For 13 crystals of the Cu3Au type that contain rhodium, the linear thermal expansion coefficient at 300 K and shear modulus given below were calculated with PET-OMAD-S, using UPET.

| crystal | linear thermal expansion at 300 K (×10⁻⁶/K) | shear modulus (GPa) |
|---|---|---|
| Au3Rh | 13 | 30.6 |
| Al3Rh | 14 | 50.4 |
| Cu3Rh | 14 | 56.7 |
| Pd3Rh | 11 | 71.3 |
| ScRh3 | 10 | 82.4 |
| Pt3Rh | 8 | 85.1 |
| AgRh3 | 11 | 98.8 |
| ZrRh3 | 10 | 103.9 |
| HfRh3 | 9 | 108.7 |
| TiRh3 | 8 | 130.9 |
| TaRh3 | 7 | 151.4 |
| Rh3Ir | 7 | 196.1 |
| RhIr3 | 7 | 238.3 |

RhIr3 has the highest shear modulus in the table, 238.3 GPa. The lowest value, 30.6 GPa, belongs to Au3Rh. Where the linear thermal expansion coefficient at 300 K is larger, the shear modulus is mostly lower. Contrary to this tendency, the shear modulus of AgRh3 (98.8 GPa) is higher than that of ScRh3 (82.4 GPa), even though the linear thermal expansion coefficient at 300 K of AgRh3 (11 ×10⁻⁶/K) is larger than that of ScRh3 (10 ×10⁻⁶/K). In addition, ZrRh3 has a larger linear thermal expansion coefficient at 300 K than Pt3Rh (10 ×10⁻⁶/K and 8 ×10⁻⁶/K, respectively) but a higher shear modulus (103.9 GPa and 85.1 GPa, respectively), which constitutes a further exception. In the series TiRh3 130.9 GPa, ZrRh3 103.9 GPa, HfRh3 108.7 GPa, in which one element is replaced by the next member of its group, the shear modulus does not change monotonically.